In the table, 13 crystals that contain fluorine appear with their Poisson's ratio and elastic constant C13. Each value was calculated with PET-MAD-S 1.6 in UPET 0.3.1. The calculations said nothing about whether every one of these crystals can be synthesised. Some are known only as predictions.

```
crystal     structure  Poisson's ratio  C13 (GPa)
HfZnF6            R-3           0.0173         17
Cs2HF            R-3m           0.2572         12
Na2ClF         P4/mmm           0.2607         13
CsRbClF        P4/mmm           0.2749          6
Rb4TiPtF12      P-3m1           0.2768         21
RbClF2           R-3m           0.2857         16
BaSrF4         P4/mmm           0.2892         45
CsTlF2         P4/mmm           0.3262         16
ZnCdPF          P-6m2           0.3268         39
CaCdPF         P4/nmm           0.3392         44
ScZn2Se3F       P-6m2           0.3925         49
NaAgF2         P4/mmm           0.3925         40
HfGaN2F         P-6m2           0.4002         70
```

The highest Poisson's ratio in the table belonged to HfGaN2F, at 0.4002, while HfZnF6 had the lowest Poisson's ratio, at 0.0173. As a rule, though not without exceptions, the crystals with the higher Poisson's ratio were also those with the higher elastic constant C13. This did not hold for CsRbClF and HfZnF6. Although the Poisson's ratio was higher for CsRbClF (0.2749) than for HfZnF6 (0.0173), the elastic constant C13 of CsRbClF (6 GPa) was lower than that of HfZnF6 (17 GPa). The crystals RbClF2 and BaSrF4 had nearly the same Poisson's ratio, 0.2857 and 0.2892, but clearly different elastic constants C13, 16 GPa and 45 GPa.